## Fermi velocity, density of states near the Fermi level and lattice parameter a of crystals with the Heusler structure

For 6 crystals with the Heusler structure, the Fermi velocity, density of states near the Fermi level and lattice parameter a were calculated with revPBE using GPAW. The results are given in the table.

| crystal | mean Fermi velocity (×10⁵ m/s) | DOS within 0.2 eV of the Fermi level (states/eV per atom) | a (Å) |
|---|---|---|---|
| TiTaMo2 | 4.744 | 1.256 | 6.4255 |
| TiTaCu2 | 1.965 | 1.189 | 6.2336 |
| CdFeCo2 | 2.699 | 1.001 | 6.0086 |
| AlRu2Mo | 2.319 | 0.986 | 6.1378 |
| AlFe2Mo | 1.757 | 0.918 | 5.8819 |
| MgFeCo2 | 2.526 | 0.827 | 5.8710 |

TiTaMo2 has the largest lattice parameter a of all entries, 6.4255 Å, while MgFeCo2 has the smallest lattice parameter a, 5.8710 Å. Crystals with a higher density of states near the Fermi level tend to have a larger lattice parameter a, although not without exception. One deviation concerns CdFeCo2 and AlRu2Mo: with 1.001 states/eV per atom against 0.986 states/eV per atom, CdFeCo2 has the higher density of states near the Fermi level, yet its lattice parameter a, 6.0086 Å, is smaller than the 6.1378 Å of AlRu2Mo. A mean lattice parameter a of 5.9205 Å is found for the 3 crystals that contain iron, and one of 6.2656 Å for the rest.